We calculated the minimum direct gaps of 17 crystals that contain lead. The method was HSE06@PBE. The calculations ran in GPAW. These calculations start from structures relaxed with rev-vdW-DF2. The mean atomic mass was not calculated. It is taken from the formula.

| crystal | minimum direct gap (eV) | mean atomic mass (u) |
|---|---|---|
| Pb4Te2SeS (Pm) | 0.7 | 149.4 |
| SnPbTeS (Pmn2_1) | 1.0 | 121.4 |
| SnPbSeS (Pm) | 1.4 | 109.2 |
| Ag2PbPI (P3m1) | 1.4 | 116.2 |
| ZnPb3O4 (Cm) | 1.6 | 93.9 |
| CdPbSe2 (R3m) | 1.9 | 119.4 |
| ZnPbS2 (R3m) | 2.3 | 84.2 |
| Sn2PbO3 (P2_1/m) | 2.4 | 82.1 |
| SnPbO2 (Cm) | 2.5 | 89.5 |
| MgPbO2 (P4/nmm) | 2.8 | 65.9 |
| MgPb2O3 (P4mm) | 2.9 | 81.1 |
| PbI2 (Cmce) | 2.9 | 153.7 |
| SnPbBr4 (P2/m) | 2.9 | 107.6 |
| MgPb3O4 (I4mm) | 3.3 | 88.7 |
| Pb3SO6 (Cmcm) | 3.9 | 75.0 |
| PbSeO3 (P2_1/m) | 3.9 | 66.8 |
| PbC2O4 (P-1) | 4.1 | 42.2 |

The largest minimum direct gap in the table belongs to PbC2O4, at 4.1 eV. The smallest belongs to Pb4Te2SeS, at 0.7 eV. As a rule, a higher mean atomic mass goes with a smaller minimum direct gap in this table.

An exception is PbI2. Its mean atomic mass of 153.7 u is higher than the 93.9 u of ZnPb3O4. Its minimum direct gap of 2.9 eV is larger than the 1.6 eV of ZnPb3O4. 9 crystals in the table contain oxygen. Their mean minimum direct gap is 3.0 eV. The mean for the others is 1.8 eV.